This table gives computed electron affinity, ionisation energy and band gap for 21 films with (100) faces that contain oxygen. The calculations used PBEsol as implemented in VASP 6.6.1.

| crystal | crystal structure | film | electron affinity (eV) | ionisation energy (eV) | band gap (eV) |
|---|---|---|---|---|---|
| RbO(100) | Immm | 4.2 Å | 0.892 | 1.877 | 0.99 |
| BaSrCu2O3(100) | – | 13 Å, Sr at the surface | 2.281 | 3.816 | 1.54 |
| SrCaO4(100) | I422 | 4.9 Å | 1.718 | 4.055 | 2.34 |
| Mg4ZnO5(100) | C2/m | 12.9 Å | 4.095 | 4.289 | 0.19 |
| Sb2PClO(100) | P4/nmm | 7.8 Å | 4.274 | 4.772 | 0.50 |
| HfVO4(100) | P2_1 | 4.8 Å | 4.913 | 5.148 | 0.23 |
| Hf3Sn2O10(100) | – | 9 Å, Sn at the surface | 5.054 | 5.543 | 0.49 |
| ErTaO4(100) | I-4m2 | 4.0 Å | 5.601 | 6.199 | 0.60 |
| ScTaO4(100) | I-4m2 | 5.9 Å | 4.091 | 6.343 | 2.25 |
| CaTiO3(100) | Pnma | 10.9 Å | 3.687 | 6.427 | 2.74 |
| LiNiO2(100) | C2/m | 4.7 Å | 6.481 | 6.724 | 0.24 |
| Ta2O5(100) | Pmmn | 3.8 Å | 3.826 | 6.767 | 2.94 |
| SiGeN2O(100) | – | 10 Å, N at the surface | 3.922 | 6.792 | 2.87 |
| NbNO(100) | I4_1md | 3.9 Å | 4.996 | 6.842 | 1.85 |
| CaLi2SiO4(100) | I-42m | 12.6 Å | 2.969 | 6.906 | 3.94 |
| YVO4(100) | I4_1/amd | 7.1 Å | 4.271 | 7.348 | 3.08 |
| HfCdAs2O8(100) | I-4m2 | 10.3 Å | 4.977 | 7.484 | 2.51 |
| TaPO5(100) | – | 10 Å, O at the surface | 5.094 | 7.561 | 2.47 |
| HfTiO4(100) | Pmn2_1 | 3.9 Å | 3.340 | 7.632 | 4.29 |
| CdSO4(100) | Pmn2_1 | 9.8 Å | 4.746 | 7.667 | 2.92 |
| SiGeO4(100) | Pmn2_1 | 5.6 Å | 5.310 | 8.070 | 2.76 |

HfTiO4(100) has the largest band gap in the table, at 4.29 eV. Mg4ZnO5(100) has the smallest, at 0.19 eV. We observe a positive trend between the band gap and the ionisation energy. Exceptions may occur. SrCaO4(100) and LiNiO2(100) form an exception. SrCaO4(100) leads in band gap, with 2.34 eV against 0.24 eV. Its ionisation energy is lower nonetheless, with 4.055 eV against 6.724 eV. The comparison of Ta2O5(100) with TaPO5(100) gives another counterexample. For Ta2O5(100), the band gap is 2.94 eV, and for TaPO5(100), it is 2.47 eV. Despite the larger band gap, Ta2O5(100) has an ionisation energy of 6.767 eV, which is lower than the 7.561 eV of TaPO5(100). The 3 crystals that contain silicon have a mean band gap of 3.19 eV. The remaining crystals average 1.79 eV.